### Calculated work function and density of states near the Fermi level of films that contain hafnium

This table gives 12 films that contain hafnium and their work function and density of states near the Fermi level. All values come from PBEsol calculations run in SIESTA 5.4.2. Structure relaxation was done earlier, with r2SCAN.

```
crystal,crystal structure,film,work function (eV),DOS within 0.2 eV of the Fermi level (states/eV per atom)
HfTi3(0001),P6_3/mmc,9.3 Å,3.86,1.59
ZrHfSn(10-10),P-62m,6.7 Å,3.50,1.45
ZrHfCo4Si4(010),C2/m,5.5 Å,4.36,1.01
HfSi(100),Pnma,3.4 Å,2.75,0.86
BaHfAs2(11-20),R-3m,6.0 Å,3.04,0.60
HfNi2Si2(100),I4/mmm,3.7 Å,4.27,0.58
HfTiNbN3(11-20),P3m1,4.6 Å,3.26,0.58
HfTaN2(11-20),P-6m2,7.5 Å,3.73,0.57
Hf2CN(11-20),R-3m,6.4 Å,2.97,0.40
ZrHf3Ti2N6(100),C2/m,14.1 Å,2.78,0.40
HfTaNbC3(110),I4mm,4.5 Å,3.24,0.38
Hf2TiC3(110),I4/mmm,9.0 Å,3.97,0.17
```

- Among these crystals, the density of states near the Fermi level is highest for HfTi3(0001) and lowest for Hf2TiC3(110). The values are 1.59 states/eV per atom and 0.17 states/eV per atom.
- In this table, the density of states near the Fermi level and the work function show no clear relation.
- Averaged over the 3 crystals that contain carbon, the density of states near the Fermi level is 0.32 states/eV per atom. Averaged over the others, it is 0.85 states/eV per atom.